### Minimum direct gap and longitudinal speed of sound of crystals of three elements

The table gives minimum direct gap and longitudinal speed of sound for 6 crystals of three elements, calculated with PBEsol in VASP 6.6.1.

```
crystal	minimum direct gap (eV)	longitudinal speed of sound (km/s)
AlInS2 (C2/c)	0.798	3.271
Zn2CdSe3 (P3m1)	0.719	4.042
K2MgO2 (Immm)	1.137	4.916
CdTiO3 (R3c)	2.467	6.199
ScTaO4 (Pc)	3.040	6.469
ScInN2 (P4/nmm)	0.521	7.383
```

The longitudinal speed of sound is highest for ScInN2 and lowest for AlInS2. No clear link between minimum direct gap and longitudinal speed of sound appears here.